## Table of outward shift of the neighbours and maximum shift of a host atom for point defects in crystals that contain silicon

The table lists 19 point defects in crystals that contain silicon. For each one it gives the outward shift of the neighbours and maximum shift of a host atom. All values were calculated with Tersoff in LAMMPS.

```
crystal  crystal structure                                                                                          defect  mean outward shift of neighbours (Å)  max. shift of a host atom (Å)
Si3Ge7                Imm2                                                      Ge vacancy (site 1 of 4), cell of 29 atoms                                −0.636                           2.42
Si15Ge                  Cm                                                     Si vacancy (site 7 of 15), cell of 47 atoms                                −0.472                           1.63
Si3Ge                  R-3                                                                    Ge vacancy, cell of 31 atoms                                −0.387                           1.16
Si13Ge3                 Cm                                                     Si vacancy (site 9 of 13), cell of 31 atoms                                 0.190                           0.82
Si5Ge3                  Pm                                                      Ge vacancy (site 6 of 6), cell of 31 atoms                                 0.149                           0.81
Si6Ge                 C2/m                                                      Si vacancy (site 6 of 6), cell of 27 atoms                                 0.506                           0.78
Si5Ge                 P3m1                                                     Si vacancy (site 3 of 10), cell of 47 atoms                                 0.641                           0.76
Si2Ge                 C2/m                             Ge vacancy, −3% biaxial strain in the (001) plane, cell of 35 atoms                                −0.427                           0.58
SiO2                P3_121                                                                     O vacancy, cell of 26 atoms                                −0.323                           0.54
Si15C                 Amm2                                                     Si vacancy (site 5 of 11), cell of 31 atoms                                 0.382                           0.53
Si3C5                P-43m                                                       C vacancy (next to 1 C), cell of 31 atoms                                 0.286                           0.29
SiGe7                  R3m             Ge vacancy (site 2 of 3), +1.6% biaxial strain in the (111) plane, cell of 31 atoms                                 0.188                           0.27
SiC7                 P-42m                C vacancy (site 2 of 3), −1% biaxial strain in the (001) plane, cell of 31 atoms                                 0.268                           0.27
SiGe                   R3m  Ge vacancy (next to 1 Ge and 3 Si), +0.5% biaxial strain in the (0001) plane, cell of 31 atoms                                 0.180                           0.21
SiGe5                 Imm2                                                     Ge vacancy (next to 4 Ge), cell of 29 atoms                                 0.120                           0.13
Si4Ge                  R3m                                               Si-on-Ge antisite (site 2 of 2), cell of 40 atoms                                −0.031                           0.04
Si13Ge                 R3m                                              Ge-on-Si antisite (site 7 of 13), cell of 42 atoms                                 0.035                           0.04
Si9Ge                  R3m                                                             Si-on-Ge antisite, cell of 40 atoms                                −0.031                           0.04
SiGe3               P2_1/m        Si-on-Ge antisite (site 1 of 3), +2% biaxial strain in the (001) plane, cell of 32 atoms                                −0.035                           0.04
```

We find no clear link between maximum shift of a host atom and outward shift of the neighbours in this data. Split the table into two groups. The 3 crystals that contain carbon have a mean outward shift of the neighbours of 0.312 Å. The rest have a mean of −0.021 Å. The maximum shift of a host atom of the O vacancy in SiO2 is 0.54 Å. That of the Si vacancy in Si15C is 0.53 Å, almost the same. Still, their outward shift of the neighbours values differ clearly: −0.323 Å and 0.382 Å.